Calculated band gap, maximum atomic spin moment and volume per atom of crystals that contain oxygen

For 9 crystals that contain oxygen we collect here the band gap, maximum atomic spin moment and volume per atom, obtained from calculations with r2SCAN in the unnamed code.

| crystal | band gap (eV) | max. spin moment of an atom (μB) | volume per atom (Å³) |
|---|---|---|---|
| TiNbO4 (P-4m2) | 0.0 | 0.42 | 10.3 |
| In2CuO4 (spinel) | 0.0 | 0.64 | 12.7 |
| V3IrO8 (C2/m) | 0.0 | 0.75 | 10.0 |
| PrO2 (fluorite) | 0.0 | 1.25 | 13.2 |
| TaVO4 (Cmc2_1) | 1.7 | 1.52 | 11.6 |
| Mg2ZnNiO4 (Pm) | 0.6 | 1.65 | 11.7 |
| Sr2NiTeO6 (I4/m) | 1.8 | 1.67 | 12.4 |
| MnCuO2 (I4_122) | 0.0 | 3.23 | 11.3 |
| FeBO3 (R-3c) | 0.8 | 4.03 | 9.0 |

In this set, no crystal exceeds PrO2 in volume per atom (13.2 Å³), and none falls below FeBO3 (9.0 Å³). No clear connection between the maximum atomic spin moment and the volume per atom emerges from these data.